Point defects in crystals that contain aluminium: outward shift of the neighbours and maximum shift of a host atom

This table holds calculated values of the outward shift of the neighbours and maximum shift of a host atom for 8 point defects in crystals that contain aluminium, obtained with LDA in GPAW 26.7.0.

\begin{tabular}{lrrrr}
\hline
crystal & crystal structure & defect & mean outward shift of neighbours (Å) & max. shift of a host atom (Å) \\
\hline
Al2SeS & P-6m2 & Al-on-Se antisite, cell of 32 atoms & 0.333 & 0.42 \\
GaAlAs2 & Cm & As vacancy (site 4 of 4), cell of 35 atoms & -0.249 & 0.46 \\
Al3Ga4As7 & Cm & As vacancy (site 4 of 7), cell of 27 atoms & -0.233 & 0.91 \\
AlGaIn4As6 & Cm & Al-on-In antisite (site 3 of 4), cell of 24 atoms & -0.114 & 0.13 \\
Al2BiSb & P-4m2 & Bi vacancy, cell of 31 atoms & -0.587 & 0.79 \\
Al2GaN3 & P-3m1 & Al-on-N antisite (next to 6 Al), cell of 24 atoms & 0.166 & 0.18 \\
Al2GaP3 & P3m1 & P vacancy (next to 1 Al and 3 Ga), cell of 23 atoms & -0.161 & 0.34 \\
Al6As5P & Cm & As vacancy (site 3 of 5), cell of 23 atoms & -0.185 & 0.51 \\
\hline
\end{tabular}

The outward shift of the neighbours is largest for the Al-on-Se antisite in Al2SeS, at 0.333 Å, and smallest for the Bi vacancy in Al2BiSb, at -0.587 Å. Crystals with a larger outward shift of the neighbours tend to have a smaller maximum shift of a host atom, though the relation is not strict. An exception is the Al-on-Se antisite in Al2SeS: its outward shift of the neighbours of 0.333 Å is larger than that of the Al-on-In antisite in AlGaIn4As6 (-0.114 Å), while its maximum shift of a host atom of 0.42 Å is larger than that of the Al-on-In antisite in AlGaIn4As6 (0.13 Å).